## Computed values of maximum zone-centre phonon frequency without LO shift, Poisson's ratio and shear modulus in crystals of four elements

The workflow computed maximum zone-centre phonon frequency without LO shift, Poisson's ratio and shear modulus for 12 crystals of four elements. It used PET-MAD-S 1.6 as the method and UPET as the program. The results are collected in the following table. Mean atomic masses are taken from the chemical formulas. They are not outputs of the calculations. Not all of these crystals are known to be makeable. Some exist only on paper, and calculations of this kind do not settle the question.

```
crystal	structure	max. phonon at Γ, no LO shift (cm⁻¹)	mean atomic mass (u)	Poisson's ratio	shear modulus (GPa)
TiWBC	R3m	726.0	64	0.231	161
HfTi2CN2	Imm2	640.1	52	0.230	161
Hf2SiGeO8	C2/m	856.5	49	0.268	136
TiNbRu2O8	P2/m	712.7	39	0.330	84
HfMoSiN	R3m	527.0	79	0.323	76
Al2GaSbN2	Cm	695.5	46	0.268	69
Ba2Cu2AsP	P-6m2	200.8	85	0.239	36
Zn6Cd2SeS7	Cm	334.3	58	0.330	26
CdHg2SnTe4	Pmmm	115.8	143	0.323	19
AlInAg2Te4	I-4	292.8	108	0.353	14
Cs2BiSbTe4	C2/m	128.7	138	0.282	13
NaInICl	P4/mmm	173.1	75	0.337	7
```

Crystals with a higher shear modulus mostly have a higher maximum zone-centre phonon frequency without LO shift as well. HfTi2CN2 and TiNbRu2O8 are an example of an exception. Although the shear modulus of HfTi2CN2 is higher, at 161 GPa against 84 GPa, its maximum zone-centre phonon frequency without LO shift is lower, at 640.1 cm⁻¹ against 712.7 cm⁻¹. Averaged over the 3 crystals that contain titanium, the shear modulus is 135 GPa. Averaged over the others, it is 44 GPa.